**Crystals with the Heusler structure: volume per atom and Young's modulus**

Below are calculated values of volume per atom and Young's modulus for 11 crystals with the Heusler structure. The calculations used PBE in Quantum ESPRESSO.

| crystal | volume per atom (Å³) | Young's modulus (GPa) |
|---|---|---|
| Y2ZnCu | 21.9 | 83 |
| Ta2VOs | 15.9 | 260 |
| Ta2OsW | 16.5 | 346 |
| LiIn2Ru | 17.3 | 109 |
| YScCu2 | 19.2 | 83 |
| LiIn2Pt | 18.1 | 80 |
| Al2NiRu | 12.8 | 220 |
| TiCo2Sn | 14.1 | 197 |
| LiIn2Ir | 17.4 | 105 |
| Ta2OsMo | 16.4 | 346 |
| TiTaRu2 | 15.3 | 200 |

A higher Young's modulus usually goes with a smaller volume per atom here. This is a tendency, not a strict rule. Compare Ta2OsW with TiCo2Sn. The Young's modulus of Ta2OsW is higher, at 346 GPa versus 197 GPa. Its volume per atom, at 16.5 Å³ versus 14.1 Å³, is larger all the same. Split the table into the 3 crystals that contain ruthenium and the rest. The mean volume per atom is 15.1 Å³ for the first group and 17.4 Å³ for the second. Y2ZnCu has the largest volume per atom in the table, at 21.9 Å³. Al2NiRu has the smallest, at 12.8 Å³.